# Crystals of four elements: calculated elastic constant C44, birefringence and effective hole mass

For this exercise we took 7 crystals of four elements and calculated their elastic constant C44, birefringence and effective hole mass with PBEsol, using VASP 6.6.1. The results are in the table.

```
crystal,structure,C44 (GPa),"birefringence, extraordinary less ordinary index",hole mass (mₑ)
CaLi4Se2I2,P4/mmm,10.3,0.05,0.608
BaLiTeF,P4/nmm,29.9,-0.16,0.625
Cs2Mg2I3Br3,P-6m2,0.5,0.00,0.694
Ti4PdPt3Sn4,P-43m,68.2,0.00,0.778
Sr2HfSnO6,P4/m,93.2,0.01,1.108
Ca2TaAlO6,Fm-3m,103.0,0.00,1.116
TiSi2SnO8,I-4m2,89.3,0.02,1.927
```

Next we compared the effective hole mass with the elastic constant C44. Crystals with a larger effective hole mass mostly had a higher elastic constant C44 as well, though not in every case. The trend did not hold for every pair. Cs2Mg2I3Br3 had the larger effective hole mass (0.694 mₑ against 0.608 mₑ), yet its elastic constant C44 (0.5 GPa) was lower than that of CaLi4Se2I2 (10.3 GPa).